For 8 crystals of space group R-3m, band gaps were computed with SIESTA at the LDA level and are collected below. All structures had previously been relaxed at the rVV10 level. Mean atomic mass is derived from composition, not from the calculations.

```
crystal,band gap (eV),mean atomic mass (u)
PbAs2Te2Se2,0.1,110
ZrS2,0.7,52
GeSnSb4Se8,0.0,94
PbS2,0.0,90
GeSnSb4S8,0.4,67
MnCl2,1.7,42
SnS2,0.9,61
GeSnSb4Te8,0.2,121
```

- In general, band gap falls as mean atomic mass rises in this set.
- Compared with PbS2, GeSnSb4Te8 has a higher mean atomic mass (121 u versus 90 u) and yet a larger band gap (0.2 eV versus 0.0 eV).
- No monotonic trend in band gap appears in GeSnSb4S8 0.4 eV, GeSnSb4Se8 0.0 eV, GeSnSb4Te8 0.2 eV.